**Density of states near the Fermi level and work function of films with (001) faces that contain silicon: calculated values**

Calculations with WC in SIESTA gave the density of states near the Fermi level and work function of 7 films with (001) faces that contain silicon, which the table reports. The structures used here come from a prior relaxation with PBE.

\begin{tabular}{lrrrr}
\hline
crystal & crystal structure & film & DOS within 0.2 eV of the Fermi level (states/eV per atom) & work function (eV) \\
\hline
PtSi(001) & Pnma & 14.9 Å & 0.36 & 4.731 \\
NiSi(001) & Pnma & 8.4 Å & 0.47 & 4.335 \\
WSiGe(001) & C2/m & 18.3 Å & 0.37 & 4.798 \\
VW2Si6(001) & Fmmm & 6.8 Å & 0.73 & 4.441 \\
TiTa2Si6(001) & C222 & 6.6 Å & 0.97 & 4.066 \\
W2MoSi6(001) & C2/m & 17.9 Å & 0.34 & 3.893 \\
PdSi(001) & P2\_13 & 9.8 Å & 0.37 & 4.644 \\
\hline
\end{tabular}

In this set, the density of states near the Fermi level does not follow the work function in any clear way. WSiGe(001) shows the largest work function in the table, 4.798 eV. The smallest work function, 3.893 eV, belongs to W2MoSi6(001).